Each of the 12 titanium-doped crystals that contain silicon in the table was calculated with PBEsol in the unnamed plane-wave code, and the columns give the substitution energy, change in volume per atom, distance to the site's neighbours and density of states near the Fermi level that came out.

```
crystal      crystal structure                      defect  substitution energy (eV)  change in volume (%)  mean distance to neighbours (Å)  DOS within 0.4 eV of the Fermi level (states/eV per atom)
ScCuSi                   P-62m  Ti-doped, cell of 27 atoms                     0.488                  -1.4                            2.933                                                      0.288
ZrNi2Si2                I4/mmm  Ti-doped, cell of 25 atoms                     1.075                  -1.1                            2.945                                                      0.635
YAlRu3Si                 P-6m2  Ti-doped, cell of 36 atoms                     2.029                  -1.0                            3.245                                                      0.906
Sc4Ir7Si6                Im-3m  Ti-doped, cell of 34 atoms                     0.741                  -0.6                            2.814                                                      0.437
Zr2PtIr3Si4              P-4m2  Ti-doped, cell of 30 atoms                     1.232                  -0.5                            3.091                                                      0.414
NbSi2                   P6_422  Ti-doped, cell of 27 atoms                    -0.096                  -0.4                            2.673                                                      0.322
NbPt2Si3                Pmc2_1  Ti-doped, cell of 24 atoms                     0.087                  -0.3                            2.693                                                      0.348
Ta2Si                   I4/mcm  Ti-doped, cell of 24 atoms                    -0.338                  -0.3                            2.993                                                      0.595
W4MoSi10                  Fmmm  Ti-doped, cell of 45 atoms                    -0.333                   0.1                            2.598                                                      0.181
W2MoSi4Ge2                Fmm2  Ti-doped, cell of 27 atoms                    -0.552                   0.4                            2.640                                                      0.245
Ni8Si3Ge                    Pm  Ti-doped, cell of 24 atoms                     0.480                   2.4                            2.610                                                      0.536
CoSi2                 fluorite  Ti-doped, cell of 24 atoms                     1.757                   3.4                            2.523                                                      0.307
```

There is a tendency in the table: a larger distance to the site's neighbours mostly comes with a smaller change in volume per atom. An example that breaks the trend is Ti-doped Zr2PtIr3Si4, which has a larger distance to the site's neighbours than Ti-doped ScCuSi (3.091 Å and 2.933 Å) but a change in volume per atom that is larger (-0.5 % and -1.4 %). For Ti-doped W4MoSi10 the distance to the site's neighbours is 2.598 Å, for Ti-doped Ni8Si3Ge it is 2.610 Å, almost the same. Their change in volume per atom, on the other hand, is 0.1 % and 2.4 %.

The defects are neutral, and their energies refer to atoms exchanged with the pure elements.